## Results for crystals of space group P-3m1: maximum zone-centre phonon frequency without LO shift, elastic constant C33, Grüneisen parameter and c-axis thermal expansion coefficient at 300 K

For 13 crystals of space group P-3m1, maximum zone-centre phonon frequency without LO shift, elastic constant C33, Grüneisen parameter and c-axis thermal expansion coefficient at 300 K were calculated with PBEsol using VASP. The results are given below.

| crystal | max. phonon at Γ, no LO shift (cm⁻¹) | C33 (GPa) | Grüneisen parameter at 300 K | c-axis thermal expansion coefficient at 300 K (×10⁻⁶/K) |
|---|---|---|---|---|
| Sn3Te2S | 179.0 | 70 | 2.497 | 18 |
| NiCuSb2 | 237.5 | 175 | 1.942 | 16 |
| Cd2SnS3 | 251.6 | 106 | 2.283 | 27 |
| Mg3As2 | 284.4 | 94 | 1.549 | 20 |
| BaMg2P2 | 301.9 | 105 | 1.247 | 14 |
| TiAl | 349.2 | 239 | 1.428 | 14 |
| La2O3 | 438.9 | 134 | 1.967 | 17 |
| CaBe2As2 | 469.3 | 147 | 1.219 | 13 |
| TiTaN2 | 547.1 | 714 | 1.855 | 2 |
| HfMoC2 | 628.4 | 623 | 1.829 | 11 |
| Hf2TaC2N | 657.0 | 521 | 1.697 | 6 |
| Sc2AlN3 | 698.0 | 483 | 1.789 | 8 |
| Cs2PtC2 | 1796.6 | 293 | 1.364 | −7 |

The highest maximum zone-centre phonon frequency without LO shift in the table belongs to Cs2PtC2 (1796.6 cm⁻¹), the lowest to Sn3Te2S (179.0 cm⁻¹). Where the c-axis thermal expansion coefficient at 300 K is larger, the maximum zone-centre phonon frequency without LO shift is usually lower. Compared with Sn3Te2S, Cd2SnS3 has a larger c-axis thermal expansion coefficient at 300 K (27 ×10⁻⁶/K against 18 ×10⁻⁶/K) but a higher maximum zone-centre phonon frequency without LO shift (251.6 cm⁻¹ against 179.0 cm⁻¹), contrary to the tendency. Separating the 3 crystals that contain carbon from the others gives mean maximum zone-centre phonon frequencies without LO shift of 1027.3 cm⁻¹ and 375.7 cm⁻¹, respectively.